Crystals of space group P4_2/mnm, with calculated volume per atom and formation energy

Below are 14 crystals of space group P4_2/mnm. For each, the table gives volume per atom and formation energy as calculated with PBEsol in the unnamed code.

\begin{tabular}{lrr}
\hline
crystal & volume per atom (Å³) & formation energy (eV/atom) \\
\hline
In3Ru & 22.049 & -0.1497 \\
Ga3Ir & 17.390 & -0.3479 \\
V8N & 12.122 & -0.3823 \\
ZrNi4As2 & 12.954 & -0.6141 \\
LuPd4P2 & 15.391 & -0.8394 \\
LuCo4P2 & 11.838 & -0.8548 \\
LuNi4P2 & 12.198 & -0.9083 \\
Fe2SeO6 & 9.256 & -1.0455 \\
AlN & 10.893 & -1.4347 \\
ZnO & 12.321 & -1.4372 \\
MgSb2O6 & 11.326 & -1.8104 \\
WO2 & 10.929 & -1.9569 \\
BeO & 7.133 & -2.7975 \\
TiO2 & 10.325 & -3.1142 \\
\hline
\end{tabular}

For volume per atom, the top value is 22.049 Å³, for In3Ru. The bottom value is 7.133 Å³, for BeO. Formation energy and volume per atom tend to rise together. Where the formation energy is higher, the volume per atom is mostly larger. LuCo4P2 goes against this: its formation energy is higher than that of ZnO (-0.8548 eV/atom against -1.4372 eV/atom), yet its volume per atom is smaller (11.838 Å³ against 12.321 Å³). Split the table by whether the crystals contain oxygen. The 6 that do have a mean volume per atom of 10.215 Å³. The others average 14.354 Å³.